### Calculated density and formation energy for crystals that contain bismuth

The table below lists 9 crystals that contain bismuth with their density and formation energy. All of these values come from SevenNet-0 calculations run in SevenNet.

| crystal | structure | density (g/cm³) | formation energy (eV/atom) |
|---|---|---|---|
| Be6BiAsP2 | Fmm2 | 4.4 | −0.08 |
| CaIn2BiP | P6_3mc | 5.6 | −0.39 |
| In4Bi3As | P-43m | 6.4 | −0.02 |
| CdSiBi2 | I-42d | 6.6 | 0.31 |
| TiZnBi2O6 | Amm2 | 6.8 | −1.82 |
| Ba2Pd4BiAs3 | I4mm | 7.5 | −0.71 |
| Y2PdPtBi2 | R3m | 9.7 | −0.99 |
| AuBi3 | Fm-3m | 12.1 | 0.15 |
| Au4PbBi | F-43m | 15.0 | −0.04 |

If you scan the formation energy column, the top value belongs to CdSiBi2 with 0.31 eV/atom and the bottom value to TiZnBi2O6 with −1.82 eV/atom. The formation energy and the density seem unrelated for these crystals, at least in any way the table makes clear.